## Bulk modulus, mean nearest-neighbour distance and longitudinal speed of sound across crystals that contain cobalt

Values for bulk modulus, mean nearest-neighbour distance and longitudinal speed of sound of 9 crystals that contain cobalt come from PET-OMat-S calculations run in UPET 0.3.1.

```
crystal           bulk modulus (GPa)  mean nearest-neighbour distance (Å)  longitudinal speed of sound (km/s)
Co7NiSi8 (R3)                  218.7                                2.312                               7.445
Co4RuSi10 (R-3m)               162.2                                2.319                               6.941
CoPdPt2Si4 (Pm)                170.6                                2.374                               5.253
HfCoRuSi2 (Cmme)               186.3                                2.402                               5.716
Fe3CoNiPt (P4mm)               185.2                                2.510                               5.050
Al3CoNiIr (P4mm)               182.6                                2.510                               5.958
CoCu2Ru (P3m1)                 168.6                                2.535                               5.275
In3CoNi2 (Cmmm)                102.9                                2.611                               4.481
CrCoTe4 (P2_1/c)                79.9                                2.627                               4.465
```

Where the longitudinal speed of sound is higher, the mean nearest-neighbour distance is mostly smaller. Al3CoNiIr breaks the pattern relative to CoPdPt2Si4, with a higher longitudinal speed of sound (5.958 km/s vs 5.253 km/s) but a larger mean nearest-neighbour distance (2.510 Å vs 2.374 Å). The largest mean nearest-neighbour distance belongs to CrCoTe4 (2.627 Å) and the smallest to Co7NiSi8 (2.312 Å).